This table holds calculated change in volume per atom and distance to the site's neighbours for 9 silicon-doped crystals that contain tellurium. The calculations used PET-OMat-S+D3(BJ) and were run in UPET 0.3.1.

```
crystal      crystal structure                                                               defect  change in volume (%)  mean distance to neighbours (Å)
Sb2Te2Se                   R3m                                           Si-doped, cell of 35 atoms                  −1.6                             2.76
Bi2Te3                    R-3m                                           Si-doped, cell of 35 atoms                  −1.5                             3.01
Sb4Te3Se3                   Pm                                           Si-doped, cell of 40 atoms                  −1.3                             2.86
HgTe               zinc blende                                           Si-doped, cell of 54 atoms                  −1.0                             2.47
ZnIn2Te4                   I-4  Si-doped, −1.6% biaxial strain in the (001) plane, cell of 35 atoms                  −0.8                             2.57
SbAs3Te6                P2_1/m                                           Si-doped, cell of 40 atoms                  −0.6                             2.75
GaInTeSe                  P3m1                                           Si-doped, cell of 32 atoms                  −0.4                             2.61
Ga4TeSe2S                 P3m1                                           Si-doped, cell of 32 atoms                  −0.3                             2.39
Ga2In2TeSe3               P3m1                                           Si-doped, cell of 32 atoms                   0.2                             2.46
```

The change in volume per atom and the distance to the site's neighbours tend to move in opposite directions in this set. The tendency does not hold for Si-doped SbAs3Te6 and Si-doped HgTe. With −0.6 % against −1.0 %, Si-doped SbAs3Te6 has the larger change in volume per atom, but its distance to the site's neighbours, 2.75 Å, is larger than that of Si-doped HgTe, 2.47 Å. The largest distance to the site's neighbours in the table belongs to Si-doped Bi2Te3 (3.01 Å), the smallest to Si-doped Ga4TeSe2S (2.39 Å).